### Point defects in crystals that contain vanadium compared by change in volume per atom and distance to the site's neighbours

Using GFN1-xTB in tblite, change in volume per atom and distance to the site's neighbours were calculated for 8 point defects in crystals that contain vanadium, and the table gives the results.

\begin{tabular}{lrrrr}
\hline
crystal & crystal structure & defect & change in volume (\%) & mean distance to neighbours (Å) \\
\hline
VN & NiAs type & 12.5\% O & 1.4 & 2.0332 \\
V2N & P-31m & C-doped, cell of 27 atoms & 0.8 & 2.0374 \\
VC & rock salt & Ti-doped, cell of 32 atoms & 0.2 & 2.0930 \\
V3CN2 & P-3m1 & B-doped, cell of 24 atoms & 0.3 & 2.0945 \\
TiVC2 & P4/mmm & Sc-doped, cell of 32 atoms & -0.7 & 2.1353 \\
V2CN & P4/mmm & P-doped, cell of 32 atoms & 3.4 & 2.2155 \\
Ti4VCrC4 & C2/m & S-doped, cell of 30 atoms & 2.8 & 2.2461 \\
VWMo2S8 & Pmm2 & 6.25\% As & -2.8 & 2.5918 \\
\hline
\end{tabular}

P-doped V2CN shows the largest change in volume per atom here (3.4 %), VWMo2S8 with 6.25% As the smallest (-2.8 %). Here, knowing the distance to the site's neighbours of a crystal says little about its change in volume per atom.